Electron affinity, minimum direct gap and ionisation energy for a set of films that contain silver

We report the electron affinity, minimum direct gap and ionisation energy of 11 films that contain silver, calculated at the HSE06@PBE level with GPAW 26.7.0. Geometry relaxation had been carried out with LDA before these calculations.

| crystal | crystal structure | film | electron affinity (eV) | minimum direct gap (eV) | ionisation energy (eV) |
|---|---|---|---|---|---|
| AgGaS2(110) | I-42d | 4.0 Å | 3.4 | 3.792 | 7.1 |
| BeGaAgS3(100) | P-1 | 14.6 Å | 5.2 | 1.668 | 6.8 |
| Ag6SO2(111) | – | 8 Å, S at the surface | 4.2 | 2.133 | 6.3 |
| Ag2Se(100) | Cmcm | 9.0 Å | 4.6 | 1.374 | 6.0 |
| NaAg2SbS4(100) | I-42m | 6.1 Å | 3.5 | 2.434 | 6.0 |
| Ag3AuS2(0001) | R32 | 5.5 Å | 4.4 | 1.690 | 5.9 |
| AlAgTe2(110) | I-42d | 11.0 Å | 3.8 | 2.226 | 5.9 |
| YAgSe2(11-20) | P3m1 | 8.3 Å | 3.0 | 2.780 | 5.8 |
| LiAgS(100) | Cmcm | 6.8 Å | 2.7 | 3.183 | 5.7 |
| AgInTe2(110) | I-42d | 9.0 Å | 3.7 | 1.804 | 5.5 |
| KNa2AgH4(110) | – | 10 Å, Ag at the surface | 2.6 | 3.514 | 4.8 |

Across the set, electron affinity spans 2.6 eV (KNa2AgH4(110)) to 5.2 eV (BeGaAgS3(100)). Crystals with a larger electron affinity tend to have a smaller minimum direct gap. For AgGaS2(110) and LiAgS(100), the trend is reversed: 3.4 eV against 2.7 eV in electron affinity, but 3.792 eV against 3.183 eV in minimum direct gap, so the minimum direct gap of AgGaS2(110) is larger.